### Table of density of states near the Fermi level, work function, surface energy and mean nearest-neighbour distance for films that contain niobium

For each of the 12 films that contain niobium below, the density of states near the Fermi level, work function, surface energy and mean nearest-neighbour distance were calculated with PBEsol, using the unnamed plane-wave code.

| crystal | crystal structure | film | DOS within 0.2 eV of the Fermi level (states/eV per atom) | work function (eV) | surface energy (J/m²) | mean nearest-neighbour distance (Å) |
|---|---|---|---|---|---|---|
| YNbN2(11-20) | P6_3/mmc | 7.9 Å | 0.49 | 3.151 | 2.648 | 2.1427 |
| NbO(110) | Pm-3m | 7.9 Å | 0.69 | 3.404 | 2.434 | 2.0520 |
| TiTaNb2C4(110) | P4mm | 4.4 Å | 0.40 | 3.506 | 1.952 | 2.1261 |
| Ti3Nb3Bi2(10-10) | R32 | 4.3 Å | 1.13 | 3.876 | 1.498 | 2.6403 |
| TaNb3C4(11-20) | R-3m | 4.7 Å | 0.59 | 4.103 | 3.569 | 2.1603 |
| NbW2Mo3(100) | C2/m | 9.5 Å | 0.81 | 4.186 | 3.995 | 2.6448 |
| TiNbGe4(110) | F222 | 4.3 Å | 0.58 | 4.408 | 1.499 | 2.5915 |
| Nb2AsP(010) | Imm2 | 5.1 Å | 1.05 | 4.424 | 2.789 | 2.4970 |
| TaNbRu2(110) | P4/mmm | 4.3 Å | 0.99 | 4.443 | 2.578 | 2.5953 |
| NbAlMo(11-20) | P3m1 | 11.3 Å | 0.75 | 4.494 | 2.357 | 2.6512 |
| NbNiSi(110) | half-Heusler | 9.9 Å | 0.43 | 4.625 | 2.015 | 2.3735 |
| NbW(010) | Cmmm | 9.0 Å | 0.84 | 4.698 | 2.918 | 2.7151 |

On the whole, the work function tends to be larger where the mean nearest-neighbour distance is larger. NbW2Mo3(100) and NbNiSi(110) run against this trend. The mean nearest-neighbour distance of NbW2Mo3(100) is larger (2.6448 Å versus 2.3735 Å), while its work function is smaller (4.186 eV versus 4.625 eV).

Another exception is Ti3Nb3Bi2(10-10), whose mean nearest-neighbour distance of 2.6403 Å is larger than the 2.4970 Å of Nb2AsP(010), while its work function of 3.876 eV is nonetheless smaller than that of Nb2AsP(010), which is 4.424 eV. Although the mean nearest-neighbour distance is nearly equal for YNbN2(11-20) and TaNb3C4(11-20) (2.1427 Å against 2.1603 Å), their work function differs markedly: 3.151 eV against 4.103 eV. NbW(010) has the largest work function in the table, at 4.698 eV, while YNbN2(11-20) has the smallest, at 3.151 eV.